## Crystals of space group P3m1: elastic constant C44, formation energy, Young's modulus and elastic constant C12

For 10 crystals of space group P3m1, the elastic constant C44, formation energy, Young's modulus and elastic constant C12 were calculated with MACE-MPA-0, using MACE 0.3.16, and are given in the following table.

| crystal | C44 (GPa) | formation energy (eV/atom) | Young's modulus (GPa) | C12 (GPa) |
|---|---|---|---|---|
| MgZn2CdTe4 | 13.10 | -0.5821 | 41.86 | 32 |
| Mg2BeSeS2 | 9.43 | -1.0946 | 40.84 | 45 |
| Ge3Sn2C | 21.30 | 0.3766 | 61.03 | 48 |
| InCu3Au3Sn5 | 22.08 | -0.0967 | 48.50 | 65 |
| Al6As5P | 30.14 | -0.5050 | 92.85 | 66 |
| Hf3Ta3Al2C4 | 112.38 | -0.7058 | 293.57 | 112 |
| CoCuAg | 34.81 | 0.2966 | 116.58 | 113 |
| CoCuAu | 42.05 | 0.2349 | 127.82 | 129 |
| ZrCrMoN3 | 92.31 | -0.7484 | 198.17 | 163 |
| HfNb2V3N6 | 111.23 | -1.1074 | 221.16 | 200 |

The formation energy ranges from -1.1074 eV/atom for HfNb2V3N6 to 0.3766 eV/atom for Ge3Sn2C. Within this table, the formation energy and the elastic constant C44 show no clear relation. The 3 crystals that contain copper have a mean formation energy of 0.1449 eV/atom. For the remaining crystals the mean is -0.6238 eV/atom.